## Point defects in crystals that contain sulfur compared by maximum gap near the Fermi level and change in volume per atom

Here we compare 11 point defects in crystals that contain sulfur. For each one the table gives the maximum gap near the Fermi level and change in volume per atom. The values come from rVV10 calculations in the unnamed code.

```
crystal	crystal structure	defect	max. gap near the Fermi level (eV)	change in volume (%)
SiS2	Ibam	Sb-doped, cell of 36 atoms	1.831	2.234
GeS	Pnma	Cu-doped, cell of 32 atoms	1.204	-0.386
As2S3	P2_1/c	2.78% Br	1.102	-0.106
SnS	Pnma	Cl-doped, +2.4% biaxial strain in the (100) plane, cell of 32 atoms	1.006	0.276
SnS2	CdI2 type	11.1% Si	0.982	-2.244
S	P3_221	Li-doped, cell of 27 atoms	0.945	-0.981
HfS2	CdI2 type	Ru-doped, cell of 27 atoms	0.892	-2.307
Bi2S2O	P4/nmm	12.5% P	0.683	0.388
W2Se3S	P3m1	Cl-doped, cell of 24 atoms	0.615	0.266
GeS2	P4_2/nmc	Pb-doped, cell of 54 atoms	0.502	1.305
MoS2	P6_3/mmc	Pt-doped, cell of 24 atoms	0.262	2.023
```

Sb-doped SiS2 has the largest change in volume per atom in the table, at 2.234 %. Ru-doped HfS2 has the smallest, at -2.307 %. In this table the maximum gap near the Fermi level and the change in volume per atom show no clear relation.